Calculations with PET-OMAD-S in UPET provided the linear thermal expansion coefficient at 300 K and shear modulus of 10 crystals of space group P6/mmm, which are summarized in the table below.

```
crystal,linear thermal expansion at 300 K (×10⁻⁶/K),shear modulus (GPa)
LaRu3B2,9,79
AlB2,12,105
InNi,12,47
LuCo3B2,10,117
MgTi3B8,7,219
Hf3TiB8,6,213
YB2,7,140
CaZn5,23,40
Ti,14,52
LaZn5,22,39
```

When the crystals are compared pairwise, the one with the larger linear thermal expansion coefficient at 300 K mostly has the lower shear modulus. Against this trend, AlB2 has a larger linear thermal expansion coefficient at 300 K than LaRu3B2 (12 ×10⁻⁶/K versus 9 ×10⁻⁶/K), and still the shear modulus of AlB2 is higher: 105 GPa against 79 GPa. The mean linear thermal expansion coefficient at 300 K is 18 ×10⁻⁶/K for the crystals outside the group of 6 that contain boron, and 8 ×10⁻⁶/K within that group. The largest linear thermal expansion coefficient at 300 K in the table belongs to CaZn5, at 23 ×10⁻⁶/K, and the smallest to Hf3TiB8, at 6 ×10⁻⁶/K.